The table covers 10 hafnium vacancies. Its columns give the density of states near the Fermi level and maximum shift of a host atom, as calculated with PBE+D3(BJ) in the unnamed plane-wave code.

| crystal | crystal structure | defect | DOS within 0.4 eV of the Fermi level (states/eV per atom) | max. shift of a host atom (Å) |
|---|---|---|---|---|
| HfTe2 | CdI2 type | Hf vacancy, cell of 26 atoms | 0.39 | 0.03 |
| HfNbSnS6 | P3m1 | Hf vacancy, cell of 35 atoms | 0.49 | 0.08 |
| HfTiTe4 | P-3m1 | Hf vacancy, cell of 23 atoms | 0.58 | 0.10 |
| HfTaTeSe3 | Pm | Hf vacancy (next to 3 Se and 3 Te), cell of 23 atoms | 0.39 | 0.20 |
| Hf3SnSe8 | P-3m1 | Hf vacancy, cell of 35 atoms | 0.43 | 0.27 |
| ZrHf2Te3Se3 | P3m1 | Hf vacancy (site 2 of 2), cell of 35 atoms | 0.29 | 0.36 |
| ZrHfTe2S2 | P3m1 | Hf vacancy, cell of 23 atoms | 0.27 | 0.36 |
| ZrHfTe2Se2 | P3m1 | Hf vacancy, cell of 23 atoms | 0.34 | 0.37 |
| Hf2TeSe2S | Pm | Hf vacancy (next to 2 S, 3 Se and 1 Te), cell of 23 atoms | 0.30 | 0.54 |
| Hf3Sn3Te4Se2S6 | P3 | Hf vacancy, cell of 35 atoms | 0.19 | 1.59 |

Of the crystals in the table, the Hf vacancy in Hf3Sn3Te4Se2S6 has the largest maximum shift of a host atom, at 1.59 Å. The Hf vacancy in HfTe2 has the smallest, at 0.03 Å. Crystals with a higher density of states near the Fermi level mostly have a smaller maximum shift of a host atom.

Compare the Hf vacancy in HfTiTe4 and the Hf vacancy in HfTe2. The density of states near the Fermi level is 0.58 states/eV per atom for the Hf vacancy in HfTiTe4 and 0.39 states/eV per atom for the Hf vacancy in HfTe2. The maximum shift of a host atom is 0.10 Å for the Hf vacancy in HfTiTe4 and 0.03 Å for the Hf vacancy in HfTe2. So the Hf vacancy in HfTiTe4 has the higher density of states near the Fermi level but the larger maximum shift of a host atom. Averaged over the 4 crystals that contain sulfur, the maximum shift of a host atom is 0.64 Å. Averaged over the others, it is 0.22 Å.